Calculated quantities: Fermi velocity and density of states near the Fermi level. Set: 15 crystals of space group Pmm2. Method: LDA (VWN). Program: FLEUR. The crystal structures were relaxed beforehand with PBE. Mean atomic mass is listed for reference. It is determined by the formula and not by the calculations.

\begin{tabular}{lrrr}
\hline
crystal & mean Fermi velocity (×10⁵ m/s) & DOS within 0.2 eV of the Fermi level (states/eV per atom) & mean atomic mass (u) \\
\hline
Zn3In & 11.361 & 0.34 & 78 \\
Zn3Cd & 11.023 & 0.27 & 77 \\
GaBSbP & 7.041 & 0.38 & 58 \\
WMoN2 & 5.191 & 0.53 & 77 \\
MgCuPCl & 4.693 & 0.26 & 39 \\
TaWSiN & 4.441 & 0.39 & 102 \\
WMoSiN & 3.676 & 0.42 & 80 \\
NiCuIrRu & 3.045 & 1.00 & 104 \\
YHf2Ta & 2.646 & 1.02 & 157 \\
MnAuIr2 & 2.615 & 1.03 & 159 \\
CrWSiN & 2.536 & 0.59 & 69 \\
MnFe2Au & 2.400 & 1.05 & 91 \\
MnNi2Au & 2.332 & 0.99 & 92 \\
MnCo2Au & 2.295 & 0.93 & 92 \\
YHf2V & 2.116 & 1.20 & 124 \\
\hline
\end{tabular}

Fermi velocity ranges from 2.116 ×10⁵ m/s for YHf2V to 11.361 ×10⁵ m/s for Zn3In. Density of states near the Fermi level and Fermi velocity tend to move in opposite directions in this table. MnAuIr2 and MnCo2Au deviate from this tendency. MnAuIr2 has the higher density of states near the Fermi level of the two (1.03 states/eV per atom against 0.93 states/eV per atom), yet its Fermi velocity is higher than that of MnCo2Au (2.615 ×10⁵ m/s against 2.295 ×10⁵ m/s). Averaged over the 4 crystals that contain gold, the Fermi velocity is 2.410 ×10⁵ m/s. Averaged over the rest, it is 5.252 ×10⁵ m/s.